Poisson's ratio, volume per atom, elastic constant C12 and density across crystals that contain germanium

We report Poisson's ratio, volume per atom, elastic constant C12 and density of 11 crystals that contain germanium, all computed with LDA using SIESTA.

| crystal | structure | Poisson's ratio | volume per atom (Å³) | C12 (GPa) | density (g/cm³) |
|---|---|---|---|---|---|
| GeO2 | Pa-3 | 0.2471 | 8.7 | 163.4 | 6.7 |
| GeSb2O6 | P-31m | 0.3114 | 13.0 | 133.2 | 5.9 |
| CoGe2 | fluorite | 0.3708 | 14.3 | 121.9 | 7.9 |
| TiNiGe | half-Heusler | 0.2684 | 14.3 | 111.6 | 7.0 |
| SrGeO3 | cubic perovskite | 0.2018 | 10.9 | 110.1 | 6.3 |
| Li2AgGe | Heusler | 0.3134 | 13.9 | 61.5 | 5.8 |
| Li2CuGe | F-43m | 0.2182 | 12.4 | 57.1 | 5.0 |
| VGe2Sb | R3m | 0.3195 | 19.1 | 51.6 | 6.9 |
| TiGe | rock salt | 0.3764 | 16.5 | 43.2 | 6.1 |
| GeSe2 | CdI2 type | 0.3230 | 21.8 | 42.2 | 5.8 |
| GeSnPb2 | P-4m2 | 0.3198 | 34.3 | 24.3 | 7.3 |

The Poisson's ratio ranges from 0.2018 for SrGeO3 to 0.3764 for TiGe. A larger volume per atom tends to go with a higher Poisson's ratio. The trend does not hold for GeSnPb2 and TiGe: with a larger volume per atom (34.3 Å³ against 16.5 Å³), GeSnPb2 has a lower Poisson's ratio (0.3198 against 0.3764).